Computed values for crystals of four elements: effective electron mass, formation energy and net spin moment per atom

Below are the effective electron mass, formation energy and net spin moment per atom of 6 crystals of four elements. None of these numbers comes from experiment. They were all calculated in GPAW at the PBE level.

| crystal | structure | electron mass (mₑ) | formation energy (eV/atom) | net moment per atom (μB) |
|---|---|---|---|---|
| K2MnPI | Ima2 | 1.18 | -0.57 | 1.00 |
| LiCrAsBr | P3m1 | 1.00 | -0.59 | 0.75 |
| CaZnCr4S8 | F-43m | 0.54 | -0.89 | 0.86 |
| AlNi2SbO6 | R3 | 0.36 | -1.45 | 0.00 |
| HfMn2SnO6 | R3 | 0.33 | -2.01 | 0.00 |
| Hf2MnZnO6 | R3 | 0.48 | -2.53 | 0.50 |

Now group the crystals. Take the 3 that contain oxygen. Their net spin moment per atom averages 0.17 μB. For the rest, the average is 0.87 μB. The effective electron mass and the net spin moment per atom tend to rise together in this table. A crystal with a larger effective electron mass will most often have a larger net spin moment per atom. A few may break the pattern. Here is a case that breaks the rule. LiCrAsBr has an effective electron mass of 1.00 mₑ, CaZnCr4S8 one of 0.54 mₑ. So the effective electron mass is larger for LiCrAsBr. Its net spin moment per atom is 0.75 μB, though, and that is smaller than 0.86 μB for CaZnCr4S8.